# Table of bulk moduli for crystals that contain boron

Here the calculated bulk moduli are shown for 6 crystals that contain boron. The values come from r2SCAN+rVV10 calculations carried out in the unnamed code. The mean atomic mass follows from the formula of each crystal, so it is known before any calculation is run.

\begin{tabular}{lrrr}
\hline
crystal & structure & bulk modulus (GPa) & mean atomic mass (u) \\
\hline
MgB2 & AlB2 type & 150 & 15.3 \\
MgB4 & Pnma & 163 & 13.5 \\
YB6 & CaB6 type & 181 & 22.0 \\
AlB2 & AlB2 type & 188 & 16.2 \\
ZrB2 & AlB2 type & 245 & 37.6 \\
HfB2 & AlB2 type & 258 & 66.7 \\
\hline
\end{tabular}

The bulk modulus mostly follows the mean atomic mass, so that a higher mean atomic mass tends to come with a higher bulk modulus. One exception is MgB2 compared with MgB4: its mean atomic mass is higher, 15.3 u against 13.5 u, but its bulk modulus of 150 GPa is lower than the 163 GPa of MgB4. Looking at the bulk modulus column, HfB2 comes out on top with 258 GPa and MgB2 at the bottom with 150 GPa.